**Results for crystals of space group I4/mmm: density, elastic constant C12 and elastic constant C11**

For this sheet I ran SevenNet-0 calculations in SevenNet on 8 crystals of space group I4/mmm. The table gives the resulting density, elastic constant C12 and elastic constant C11.

```
crystal,density (g/cm³),C12 (GPa),C11 (GPa)
Ni5Au3,13.4,151.9,242.83
BaLa2Cu2O6,6.7,72.7,185.86
Al2Mo,5.4,92.3,142.26
Ta2CuRh,14.1,162.6,199.99
In2Ni,8.4,83.0,91.02
Al2SeO2,4.4,106.9,221.15
CsRb3I2Br2,3.3,4.9,24.88
CrBe12,2.5,116.4,281.50
```

Among these crystals, the elastic constant C11 of CrBe12 is highest, at 281.50 GPa, while that of CsRb3I2Br2 is lowest, at 24.88 GPa. In most cases, the crystal with the higher elastic constant C11 also has the higher elastic constant C12. I note an exception in CrBe12 and Ta2CuRh: CrBe12 has the higher elastic constant C11 (281.50 GPa, against 199.99 GPa for Ta2CuRh), while its elastic constant C12 of 116.4 GPa is lower than the 162.6 GPa of Ta2CuRh.